**Crystals of two elements: maximum zone-centre phonon frequency without LO shift, density of states near the Fermi level and minimum optical phonon frequency**

This table covers 15 crystals of two elements. The maximum zone-centre phonon frequency without LO shift, density of states near the Fermi level and minimum optical phonon frequency shown for each were calculated with AM05, with SIESTA as the code.

```
crystal   structure  max. phonon at Γ, no LO shift (cm⁻¹)  DOS within 0.2 eV of the Fermi level (states/eV per atom)  min. optical phonon at Γ (cm⁻¹)
WC          WC type                                630.69                                                      0.145                            601.4
NbN         WC type                                543.85                                                      0.119                            528.8
WSi         WC type                                417.49                                                      0.326                            331.2
NbCo3    Cu3Au type                                276.37                                                      1.051                            197.2
CaLi2        I4/mmm                                306.97                                                      0.772                            183.9
ZnAl3    Cu3Au type                                332.17                                                      0.354                            154.9
AgMo         P4/mmm                                219.61                                                      0.680                            135.6
NiAs      NiAs type                                317.90                                                      0.588                            123.5
ZnPt3    Cu3Au type                                205.53                                                      0.842                            118.4
NiP       NiAs type                                354.65                                                      0.419                            111.7
Cu2Si         P-62m                                361.58                                                      0.202                            106.7
SrAl4        I4/mmm                                383.06                                                      0.258                             73.3
Ag5Sn           R32                                179.52                                                      0.264                             72.2
SrLa           R-3m                                111.95                                                      1.683                             49.0
FeCl2        rutile                                299.78                                                      1.163                            -25.6
```

Looking at the density of states near the Fermi level, SrLa comes out on top with 1.683 states/eV per atom, and NbN comes last with 0.119 states/eV per atom. There is a tendency for a higher density of states near the Fermi level to come with a lower maximum zone-centre phonon frequency without LO shift, with some exceptions. For CaLi2 against Ag5Sn it works the other way: the higher density of states near the Fermi level belongs to CaLi2 (0.772 states/eV per atom against 0.264 states/eV per atom), but the maximum zone-centre phonon frequency without LO shift of CaLi2 is higher (306.97 cm⁻¹ against 179.52 cm⁻¹).

In the phonon table, negative frequencies stand for imaginary ones, which means the structure is not stable in this form.